This table covers 7 point defects in crystals that contain sulfur. For each, it gives the maximum atomic spin moment and gap between filled and empty levels. We calculated them with PBE in CP2K.

```
crystal	crystal structure	defect	max. spin moment of an atom (μB)	gap between filled and empty levels (eV)
CdHgSeS	R3m	Hg vacancy, cell of 27 atoms	0.0	0.00
W3TeS5	–	W vacancy (next to 6 S), sheet, cell of 26 atoms	0.0	0.00
PbS	rock salt	S-on-Pb antisite, cell of 32 atoms	0.9	0.02
SnSeS	Imma	Cr-doped, cell of 24 atoms	0.0	0.00
HfSnSe2S2	C2	Sb-doped, cell of 30 atoms	0.2	0.00
GaS	–	Sb-doped, sheet, cell of 36 atoms	0.5	0.15
Zr2Sn2SeS7	Cm	P-doped, cell of 24 atoms	0.7	0.02
```

The maximum atomic spin moment tends to follow the gap between filled and empty levels. When the gap between filled and empty levels is larger, the maximum atomic spin moment is mostly larger. Sb-doped GaS and the S-on-Pb antisite in PbS break the pattern. The gap between filled and empty levels is 0.15 eV for Sb-doped GaS and 0.02 eV for the S-on-Pb antisite in PbS. The maximum atomic spin moment is 0.5 μB for Sb-doped GaS and 0.9 μB for the S-on-Pb antisite in PbS, so that of Sb-doped GaS is smaller.